The following table contains 13 crystals that contain selenium. For each, the mean nearest-neighbour distance and degree of spin polarisation near the Fermi level were computed with LDA in VASP.

| crystal | mean nearest-neighbour distance (Å) | degree of spin polarisation (%) |
|---|---|---|
| NbVSe4 (P-6m2) | 2.52 | 17 |
| KTiSeS (Pmm2) | 2.50 | 56 |
| MnHgTeSe (R-3m) | 2.68 | 34 |
| RbTiSeS (Pmm2) | 2.54 | 59 |
| Sr2TiMnSe6 (Fm-3m) | 2.60 | 14 |
| La2AlRuSe6 (P4/mmm) | 2.59 | 35 |
| FeHSe2 (Pnnm) | 1.86 | 9 |
| MnCdTeSe (R-3m) | 2.65 | 2 |
| La2ScFeSe6 (P4/mmm) | 2.57 | 70 |
| ReMoSeS3 (P3m1) | 2.40 | 4 |
| NaTiSeS (Pmm2) | 2.43 | 46 |
| MnZnTeSe (R-3m) | 2.60 | 6 |
| MnSe (rock salt) | 2.55 | 37 |

The degree of spin polarisation near the Fermi level ranges from 2 % for MnCdTeSe to 70 % for La2ScFeSe6. No clear relation between the mean nearest-neighbour distance and the degree of spin polarisation near the Fermi level can be seen in this table.